# Point defects in crystals that contain cadmium: maximum shift of a host atom, gap between filled and empty levels, defect formation energy and outward shift of the neighbours

We calculated the maximum shift of a host atom, gap between filled and empty levels, defect formation energy and outward shift of the neighbours of 13 point defects in crystals that contain cadmium. The method was PBE, and the program was the unnamed code.

| crystal | crystal structure | defect | max. shift of a host atom (Å) | gap between filled and empty levels (eV) | defect formation energy (eV) | mean outward shift of neighbours (Å) |
|---|---|---|---|---|---|---|
| ZnCd3Se4 | P-43m | Se vacancy, cell of 31 atoms | 0.63 | 1.356 | 2.5 | -0.3 |
| ZnCd5Se6 | R3 | Se vacancy (site 1 of 4), cell of 23 atoms | 0.73 | 1.096 | 2.7 | -0.3 |
| Cd2SeS | Pm | S vacancy (site 4 of 4), cell of 31 atoms | 0.80 | 1.095 | 2.5 | -0.2 |
| Mg2ZnCdTe4 | Cm | Te vacancy (next to 3 Mg and 1 Zn), cell of 31 atoms | 0.78 | 1.018 | 3.3 | -0.2 |
| Zn7CdS8 | P3m1 | S vacancy (site 8 of 8), cell of 47 atoms | 0.80 | 1.359 | 3.2 | -0.1 |
| Cr2CdS4 | spinel | Cr-on-Cd antisite, cell of 28 atoms | 0.13 | 0.000 | 0.8 | -0.1 |
| MgCdSeS | P3m1 | S-on-Se antisite, cell of 36 atoms | 0.12 | 1.405 | -0.2 | -0.1 |
| In2CdO4 | spinel | O vacancy, cell of 27 atoms | 0.32 | 0.113 | 3.5 | -0.1 |
| CdCu2GeSe4 | I-42m | Ge-on-Cd antisite, cell of 32 atoms | 0.02 | 0.000 | 1.4 | 0.0 |
| Zn3CdTe2SeS | Cm | Se-on-Cd antisite, cell of 32 atoms | 0.28 | 0.821 | 2.1 | 0.1 |
| MgCdSe2 | R3m | Cd-on-Mg antisite, cell of 28 atoms | 0.08 | 1.191 | 1.2 | 0.1 |
| MgCd3HgTe5 | Imm2 | Te-on-Cd antisite (site 2 of 3), cell of 30 atoms | 0.32 | 0.566 | 2.1 | 0.2 |
| CdHgTeS | P3m1 | Te-on-S antisite, cell of 36 atoms | 0.31 | 0.000 | 0.0 | 0.2 |

Of the crystals listed, 5 contain zinc. These have a mean maximum shift of a host atom of 0.64 Å, compared with 0.26 Å for the remainder. The maximum shift of a host atom generally increases with the defect formation energy. This holds for most, though not necessarily all, of the crystals. The O vacancy in In2CdO4 and the S vacancy in Cd2SeS run against this trend. The O vacancy in In2CdO4 has the higher defect formation energy (3.5 eV against 2.5 eV). Yet its maximum shift of a host atom is smaller, at 0.32 Å against 0.80 Å. The Ge-on-Cd antisite in CdCu2GeSe4 and the Te-on-S antisite in CdHgTeS form another exception. The defect formation energy of the Ge-on-Cd antisite in CdCu2GeSe4 (1.4 eV) is higher than that of the Te-on-S antisite in CdHgTeS (0.0 eV). The maximum shift of a host atom of the Ge-on-Cd antisite in CdCu2GeSe4 (0.02 Å) is, however, smaller than that of the Te-on-S antisite in CdHgTeS (0.31 Å). The defects considered here carry no charge. Atoms removed or added are exchanged with the pure elements.